The following 11 crystals with the Heusler structure were calculated with PET-OMat-S, using UPET. For each crystal the table shows the longitudinal speed of sound, Debye temperature and maximum zone-centre phonon frequency without LO shift.

| crystal | longitudinal speed of sound (km/s) | elastic Debye temperature (K) | max. phonon at Γ, no LO shift (cm⁻¹) |
|---|---|---|---|
| MnAlFe2 | 7.48 | 616.14 | 369 |
| CrAlFe2 | 6.93 | 576.21 | 378 |
| TaAlFe2 | 6.29 | 520.54 | 336 |
| TiMn2Mo | 6.63 | 498.56 | 274 |
| Al2CoCu | 6.19 | 463.65 | 312 |
| AlCuRu2 | 5.73 | 404.17 | 316 |
| Al2CuRh | 5.68 | 385.37 | 297 |
| Ti2NbPt | 5.03 | 332.54 | 241 |
| Ti2AlRu | 5.53 | 300.36 | 334 |
| TiCo2Hg | 4.39 | 270.38 | 205 |
| TmInFe2 | 3.09 | 218.84 | 187 |

The Debye temperature is highest for MnAlFe2 (616.14 K) and lowest for TmInFe2 (218.84 K). Crystals with a higher Debye temperature mostly have a higher longitudinal speed of sound as well, though this is a tendency and not a strict rule. TaAlFe2 and TiMn2Mo go against this trend. TaAlFe2 has the higher Debye temperature of the two (520.54 K against 498.56 K), yet its longitudinal speed of sound (6.29 km/s) is lower than that of TiMn2Mo (6.63 km/s).